The table lists volume per atom and static permittivity for 15 crystals that contain yttrium, calculated with r2SCAN+D3(BJ)-ATM in the unnamed plane-wave code.

\begin{tabular}{lrrr}
\hline
crystal & structure & volume per atom (Å³) & static relative permittivity \\
\hline
YAlO3 & R-3c & 10.031 & 37.92 \\
YScV2O8 & I-4 & 11.027 & 20.27 \\
Y2TaNbO8 & C2 & 12.197 & 18.94 \\
YV2InO8 & I-4 & 11.294 & 17.61 \\
Y3AlO6 & R3 & 12.525 & 15.62 \\
LuYV2O8 & I-4 & 11.477 & 15.60 \\
Y2O3 & R-3c & 14.468 & 14.72 \\
YAl3O6 & R3 & 9.537 & 13.27 \\
NaYO2 & R-3m & 13.633 & 13.11 \\
Y2CdS4 & spinel & 25.135 & 12.78 \\
YAuO2 & R-3m & 16.381 & 11.02 \\
YCuO2 & R-3m & 15.204 & 10.21 \\
YCuO2 & P6\_3/mmc & 15.198 & 10.18 \\
Y2InCu3O6 & C2/m & 14.702 & 9.89 \\
YAgO2 & R-3m & 16.369 & 9.83 \\
\hline
\end{tabular}

The highest static permittivity belongs to YAlO3 (37.92), the lowest to YAgO2 (9.83). As volume per atom rises, static permittivity mostly falls. Y2TaNbO8 and YAl3O6 break the pattern. The volume per atom of Y2TaNbO8 is larger (12.197 Å³ against 9.537 Å³), but its static permittivity is higher (18.94 against 13.27). For the 3 crystals that contain aluminium, the mean static permittivity comes to 22.27. The remaining crystals give 13.68.